The table lists longitudinal speed of sound and c-axis product of resistivity and mean free path for 13 crystals that contain copper. All values were calculated with PBEsol in the unnamed plane-wave code.

```
crystal            longitudinal speed of sound (km/s)  c-axis product of resistivity and mean free path (×10⁻¹⁶ Ω m²)
CuAuGe2 (P-3m1)                                  3.86                                                           11.92
HfTaCu2 (P-6m2)                                  3.89                                                           10.32
CuAgGe2 (P-3m1)                                  4.11                                                           12.69
Cu2PtRh (I4/mmm)                                 4.77                                                            6.93
CuIr (P-3m1)                                     4.96                                                            7.77
Cu2AgRu (P3m1)                                   5.02                                                           12.39
Sc2GaCu (P4/mmm)                                 5.39                                                           11.32
Ti2CuRh (P4/mmm)                                 5.47                                                           11.81
NiCu (P4/mmm)                                    5.61                                                            8.67
AlCuRu2 (I-4m2)                                  5.88                                                           10.03
CoCuRhMo (I-4m2)                                 6.00                                                           17.56
NbAlCoCu (P4mm)                                  6.18                                                           27.25
Al2CuRu3 (P4/mmm)                                6.42                                                            8.50
```

In this table the c-axis product of resistivity and mean free path and the longitudinal speed of sound show no clear relation. At 27.25 ×10⁻¹⁶ Ω m², NbAlCoCu has the largest c-axis product of resistivity and mean free path in the table. At the other end stands Cu2PtRh, with 6.93 ×10⁻¹⁶ Ω m². For CuAuGe2 the c-axis product of resistivity and mean free path is 11.92 ×10⁻¹⁶ Ω m², close to the 11.81 ×10⁻¹⁶ Ω m² of Ti2CuRh. The longitudinal speed of sound of CuAuGe2, 3.86 km/s, differs clearly from the 5.47 km/s of Ti2CuRh.